Below you will find 8 crystals that contain zinc. Their minimum direct gaps were calculated with HSE06, and the unnamed code was the program used. These calculations start from structures that had already been relaxed with r2SCAN. Only the mean atomic mass is not calculated here. It is simply derived from the formula of each crystal.

| crystal | mean atomic mass (u) | minimum direct gap (eV) |
|---|---|---|
| ZnAlNO (Pmc2_1) | 31 | 3.877 |
| KZnF3 (cubic perovskite) | 32 | 8.072 |
| CaZnO2 (P-4m2) | 34 | 3.483 |
| ZnIn2F4 (I4/mmm) | 53 | 3.533 |
| Cu2ZnSnS4 (P-42m) | 55 | 1.050 |
| Zn2TeS (R3m) | 73 | 1.271 |
| Zn2CdTe2Se (Cm) | 96 | 1.657 |
| ZnCdTe2 (Pmn2_1) | 108 | 1.764 |

Among these crystals, KZnF3 has the largest minimum direct gap (8.072 eV). The smallest value, 1.050 eV, is found for Cu2ZnSnS4. As a general pattern, the minimum direct gap tends to be smaller where the mean atomic mass is higher. Some crystals may not follow it. Not every pair follows it. Compare ZnCdTe2 and Cu2ZnSnS4: the mean atomic mass of ZnCdTe2 is 108 u, that of Cu2ZnSnS4 is 55 u, but for the minimum direct gap we find 1.764 eV for ZnCdTe2 and 1.050 eV for Cu2ZnSnS4, so the minimum direct gap of ZnCdTe2 is larger. Here is another way to group the data. Taking only the 3 crystals that contain tellurium, the mean minimum direct gap is 1.564 eV. All the others give 4.003 eV.